Crystals of space group I-4 that contain arsenic, band gap, shear modulus and Poisson's ratio

This table holds the calculated band gap, shear modulus and Poisson's ratio of 16 crystals of space group I-4 that contain arsenic. The calculations were done in GPAW at the PBEsol level. No calculation is involved in the mean atomic mass. It is fixed by the formula.

| crystal | mean atomic mass (u) | band gap (eV) | shear modulus (GPa) | Poisson's ratio |
|---|---|---|---|---|
| InAsS4 | 53.00 | 1.62 | 10.53 | 0.259 |
| AlAsO4 | 27.65 | 4.44 | 17.22 | 0.191 |
| MgHgPb2As4 | 117.37 | 0.00 | 17.78 | 0.335 |
| MgHgSn2As4 | 95.25 | 0.00 | 22.01 | 0.318 |
| Mg2SiSnAs4 | 61.89 | 1.03 | 24.11 | 0.313 |
| MgCdSi2As4 | 61.57 | 1.10 | 29.70 | 0.303 |
| Cd2SiGeAs4 | 78.15 | 0.15 | 30.82 | 0.294 |
| GaInCdSiAs4 | 78.09 | 0.26 | 33.20 | 0.283 |
| Al4Sb2AsP | 57.17 | 1.08 | 34.87 | 0.274 |
| Al4SbAs2P | 51.31 | 0.98 | 37.49 | 0.273 |
| Al4GaAs5 | 55.23 | 1.35 | 39.67 | 0.267 |
| AlGa4As5 | 68.05 | 0.69 | 41.17 | 0.258 |
| BAsO4 | 24.95 | 4.43 | 41.35 | 0.189 |
| BeCdSi2As4 | 59.66 | 1.04 | 42.57 | 0.259 |
| Be2SiSnAs4 | 58.06 | 0.58 | 48.57 | 0.231 |
| Be2SiGeAs4 | 52.30 | 0.51 | 55.18 | 0.216 |

On the whole, a higher Poisson's ratio tends to come with a higher mean atomic mass. This does not hold for Al4Sb2AsP and AlGa4As5. The Poisson's ratio of Al4Sb2AsP is higher (0.274 against 0.258), but its mean atomic mass of 57.17 u is lower than the 68.05 u of AlGa4As5. The 4 crystals that contain magnesium have a mean Poisson's ratio of 0.317, while the others average 0.249. MgHgPb2As4 has the highest Poisson's ratio of all entries (0.335), while BAsO4 has the lowest (0.189). These calculations say nothing about whether every crystal here can be made, and some are known only on paper.